**Results for films with (001) faces that contain sulfur: surface energy and mean nearest-neighbour distance**

Calculations with PET-OMAD-S, performed in UPET, provide the surface energy and mean nearest-neighbour distance of the 9 films with (001) faces that contain sulfur tabulated below.

```
crystal       crystal structure    film  surface energy (J/m²)  mean nearest-neighbour distance (Å)
CuAsS(001)                 Pnma   5.5 Å                   0.98                                 2.16
ReTeS(001)                F-43m   5.1 Å                   0.60                                 2.44
Na4SnS4(001)            P-42_1c   7.0 Å                   0.38                                 2.57
NbPS(001)                  Immm  18.0 Å                   1.42                                 2.44
AlGaS3(001)                C2/m  20.3 Å                   0.68                                 2.27
OsSbS(001)               P2_1/c   5.8 Å                   1.20                                 2.37
SrS(001)              rock salt  11.8 Å                   0.42                                 2.95
K3SbS4(001)               I-43m  15.3 Å                   0.23                                 2.64
Pb3Se2S(001)               Immm   6.5 Å                   0.59                                 2.94
```

The mean nearest-neighbour distance ranges from 2.16 Å for CuAsS(001) to 2.95 Å for SrS(001). The surface energy and the mean nearest-neighbour distance show a broad tendency to run in opposite directions. Crystals with a higher surface energy mostly have a smaller mean nearest-neighbour distance.

The trend does not hold for all pairs. The surface energy of NbPS(001) is higher than that of AlGaS3(001) (1.42 J/m² against 0.68 J/m²), but its mean nearest-neighbour distance is larger (2.44 Å against 2.27 Å). Another case of this kind concerns SrS(001) and K3SbS4(001). The surface energy of SrS(001), at 0.42 J/m², is higher than the 0.23 J/m² found for K3SbS4(001). Nevertheless, its mean nearest-neighbour distance is larger, with 2.95 Å compared with 2.64 Å. With a surface energy of 0.60 J/m², ReTeS(001) is nearly matched by Pb3Se2S(001) (0.59 J/m²) in this respect, yet the mean nearest-neighbour distance differs markedly, being 2.44 Å for ReTeS(001) and 2.94 Å for Pb3Se2S(001).